For 8 crystals of space group I-42m, we calculated the volume per atom, formation energy and minimum direct gap with PBE, using CP2K. The results are collected in the table that follows. Unlike the other columns, the mean atomic mass requires no calculation of the crystal. The formula alone fixes it.

```
crystal     volume per atom (Å³)  formation energy (eV/atom)  mean atomic mass (u)  minimum direct gap (eV)
Li2Cu2SnS4                  20.4                     −0.4645                  43.1                     0.24
Zr2HfTiS8                   20.6                     −1.3144                  55.4                     0.70
Hf3TiS8                     20.3                     −1.3153                  70.0                     0.69
ZrHf3S8                     20.7                     −1.3878                  73.6                     1.24
Cs3NbO8                     20.5                     −1.3968                  51.6                     2.97
K3NbO8                      16.1                     −1.4063                  28.2                     2.90
KScTi2O6                    11.3                     −2.8532                  27.6                     1.91
NaLaZr2O6                   13.8                     −3.1541                  44.0                     3.66
```

On the whole, the formation energy and the minimum direct gap move in opposite directions: where the formation energy is higher, the minimum direct gap is usually smaller. The tendency does not hold everywhere. Compared with KScTi2O6, Cs3NbO8 has a higher formation energy (−1.3968 eV/atom against −2.8532 eV/atom) but a larger minimum direct gap (2.97 eV against 1.91 eV). The largest minimum direct gap belongs to NaLaZr2O6 (3.66 eV), while Li2Cu2SnS4 has the smallest (0.24 eV). Of the crystals in the table, 4 contain sulfur. Their mean minimum direct gap is 0.72 eV, against 2.86 eV for the others.